## Computed band gaps for crystals of space group R3 that contain nitrogen

This table holds calculated band gaps for 11 crystals of space group R3 that contain nitrogen, obtained with HSE06 in VASP. The structures had been relaxed beforehand with r2SCAN. The mean atomic mass came from the formula, not from the calculations.

| crystal | band gap (eV) | mean atomic mass (u) |
|---|---|---|
| AlB5N6 | 6.6 | 14 |
| Ga2BN3 | 4.0 | 32 |
| AlGa2N3 | 3.9 | 35 |
| Ga5BN6 | 3.7 | 37 |
| Sc2Ga3InN6 | 3.0 | 41 |
| Ge4P7N | 0.0 | 43 |
| Ga5InN6 | 2.6 | 46 |
| Ga2InN3 | 2.0 | 49 |
| Cd2Ge2N3Cl3 | 2.2 | 52 |
| AlIn5N6 | 1.3 | 57 |
| Cd2Ge2I3N3 | 0.0 | 79 |

Crystals with a higher mean atomic mass mostly had a smaller band gap. Cd2Ge2N3Cl3 and Ge4P7N went against this. Cd2Ge2N3Cl3 had the higher mean atomic mass, 52 u against 43 u, but its band gap, 2.2 eV, was larger than the 0.0 eV of Ge4P7N. For the crystals that contain boron, 3 in all, the mean band gap came to 4.8 eV. The others averaged 1.9 eV.